What follows is a table of shear modulus, longitudinal speed of sound and elastic constant C44 for 15 crystals of space group I4/mmm, computed with LAMMPS at the EAM level.

| crystal | shear modulus (GPa) | longitudinal speed of sound (km/s) | C44 (GPa) |
|---|---|---|---|
| Fe4Co3Ni | 61.5 | 5.520 | 122.66 |
| Cu8Pt | 56.4 | 4.294 | 86.92 |
| Fe2CoPt | 43.0 | 4.274 | 86.24 |
| Co2Ag | 51.3 | 4.849 | 78.12 |
| NiCu2Pt | 59.1 | 4.383 | 90.05 |
| Au8Pt | 27.8 | 3.230 | 43.93 |
| Ti3Co4 | 42.6 | 5.462 | 90.88 |
| Fe2CoPd | 46.7 | 4.894 | 79.99 |
| Co2NiPt | 57.9 | 4.559 | 91.95 |
| W4Mo3 | 140.2 | 5.602 | 136.35 |
| Fe2CoNi | 45.4 | 4.893 | 97.00 |
| Fe12PdPt3 | 40.0 | 4.193 | 83.84 |
| TiW2 | 113.6 | 5.146 | 133.58 |
| Cu2AgAu | 29.0 | 3.663 | 60.44 |
| Ni2Pd | 54.1 | 4.721 | 82.38 |

The shear modulus is highest for W4Mo3, with 140.2 GPa, and lowest for Au8Pt, with 27.8 GPa. Across the table, crystals with a higher shear modulus tend to have a higher elastic constant C44 as well, although the trend is not strict. One departure from this trend is Ni2Pd: its shear modulus of 54.1 GPa is higher than that of Ti3Co4 (42.6 GPa), yet its elastic constant C44, 82.38 GPa, is lower than the 90.88 GPa of Ti3Co4. The shear modulus follows no single direction through the series Fe2CoNi 45.4 GPa, Fe2CoPd 46.7 GPa, Fe2CoPt 43.0 GPa, in which only one element changes, going down its group.